Poisson's ratio and Grüneisen parameter in crystals of two elements

Listed are 6 crystals of two elements with their Poisson's ratio and Grüneisen parameter, as calculated with PET-OMAD-S in UPET.

| crystal | structure | Poisson's ratio | Grüneisen parameter at 300 K |
|---|---|---|---|
| SiC7 | P-43m | 0.1473 | 0.865 |
| Al2O3 | R-3c | 0.2345 | 1.325 |
| FeSi | P2_13 | 0.2499 | 1.554 |
| BaPd | Cmcm | 0.3166 | 1.360 |
| InNi | CsCl type | 0.3604 | 2.751 |
| Nb3W | Fm-3m | 0.4083 | 1.659 |

The highest Poisson's ratio, 0.4083, belongs to Nb3W, the lowest, 0.1473, to SiC7. The Poisson's ratio broadly follows the Grüneisen parameter: crystals whose Grüneisen parameter is larger mostly have a higher Poisson's ratio. The tendency does not hold for FeSi and BaPd: the Grüneisen parameter of FeSi is larger (1.554 against 1.360), while its Poisson's ratio is lower (0.2499 against 0.3166).